### Calculated density, density of states near the Fermi level and volume per atom of crystals that contain platinum

The table below lists the density, density of states near the Fermi level and volume per atom of 10 crystals that contain platinum, as they were calculated with PBEsol in GPAW 26.7.0. The column with the mean atomic mass did not come from the calculations but from the formulas.

```
crystal	structure	density (g/cm³)	mean atomic mass (u)	DOS within 0.2 eV of the Fermi level (states/eV per atom)	volume per atom (Å³)
PdPt3Si4	Amm2	11.660	100	0.143	14.3
NiPtSi2	Pmn2_1	9.528	77	0.262	13.5
NiPtMo2Si4	Pm	8.305	70	0.323	13.9
CoPtSi2	P2_1	10.296	78	0.398	12.5
ZnPt	CsCl type	15.515	130	0.456	13.9
Pt2W3Si4	C2/m	13.607	117	0.478	14.3
LiZrPt2	Heusler	12.678	122	0.480	16.0
PtSn	CsCl type	14.196	157	0.506	18.4
AlAg2Pt2As	P4mm	11.605	118	0.545	16.9
CuPt7	Fm-3m	20.255	179	1.198	14.6
```

Among the crystals of the table, CuPt7 had the highest density of states near the Fermi level, at 1.198 states/eV per atom, and PdPt3Si4 the lowest, at 0.143 states/eV per atom. As a tendency, the density of states near the Fermi level increased along with the mean atomic mass across the table. An exception was found in PdPt3Si4 and NiPtMo2Si4. Although the mean atomic mass was higher for PdPt3Si4 (100 u) than for NiPtMo2Si4 (70 u), the density of states near the Fermi level of PdPt3Si4 was lower: 0.143 states/eV per atom against 0.323 states/eV per atom. The mean density of states near the Fermi level was 0.321 states/eV per atom for the 5 crystals that contain silicon and 0.637 states/eV per atom for the others.